### Calculated volume per atom, Debye temperature and c-axis lattice thermal conductivity at 300 K of crystals of space group I-4m2

Using VASP 6.6.1 and PBEsol, we calculated the volume per atom, Debye temperature and c-axis lattice thermal conductivity at 300 K for 9 crystals of space group I-4m2, and the table shows the results.

```
crystal   volume per atom (Å³)  elastic Debye temperature (K)  c-axis lattice thermal conductivity at 300 K (W/(m K))
Cd3Te2Se                  32.1                          166.0                                                     3.6
ZnCd2Te3                  32.0                          178.0                                                     3.9
AlIn2Sb3                  32.8                          217.8                                                     6.7
GaIn2Sb3                  32.6                          207.7                                                     8.0
AlIn2As3                  26.3                          271.6                                                    10.9
Si4GeSn                   22.6                          428.9                                                    16.9
In3AsP2                   26.3                          273.5                                                    25.4
Al2GaSb3                  29.1                          271.6                                                    25.5
Ga2InN3                   12.6                          508.3                                                    56.6
```

Of all the crystals here, Ga2InN3 has the highest c-axis lattice thermal conductivity at 300 K (56.6 W/(m K)) and Cd3Te2Se the lowest (3.6 W/(m K)). Crystals with a higher Debye temperature tend to have a higher c-axis lattice thermal conductivity at 300 K as well, though not in every case.

Compare Si4GeSn with Al2GaSb3. Si4GeSn has a higher Debye temperature, 428.9 K against 271.6 K, and still its c-axis lattice thermal conductivity at 300 K, at 16.9 W/(m K), is lower than that of Al2GaSb3, at 25.5 W/(m K). On average, the c-axis lattice thermal conductivity at 300 K is 30.0 W/(m K) for the 3 crystals that contain gallium and 11.2 W/(m K) for the others.